The values below are calculated, not measured. They give the band gaps of 14 crystals of space group R-3c, from mBJ runs in VASP. We did not relax the structures again. They had been relaxed with PBEsol before. Unlike the other columns, the mean atomic mass follows directly from the formula.

```
crystal	mean atomic mass (u)	band gap (eV)
YAlO3	33	6.161
Y2O3	45	6.144
NiCO3	24	5.226
Ga2O3	37	4.849
LaGaO3	51	4.611
AlInO3	38	3.874
TaHO3	46	3.803
LaLuO3	72	3.741
In2O3	56	3.143
HfHgO3	85	2.799
AlInS3	48	2.364
TaAgO3	67	2.294
LiBiO3	53	1.309
AlInSe3	76	0.715
```

The mean atomic mass and the band gap tend to move in opposite ways. A higher mean atomic mass usually comes with a smaller band gap. Compare LaLuO3 and AlInS3: mean atomic mass 72 u and 48 u, band gap 3.741 eV and 2.364 eV. Here the crystal with the higher mean atomic mass has the larger band gap, against the trend. The band gap ranges from 0.715 eV for AlInSe3 to 6.161 eV for YAlO3. Of the crystals here, 4 contain indium. For them the mean band gap is 2.524 eV, against 4.094 eV for the others. In the series AlInO3 3.874 eV, AlInS3 2.364 eV, AlInSe3 0.715 eV, one element moves down its group. The band gap falls at each step.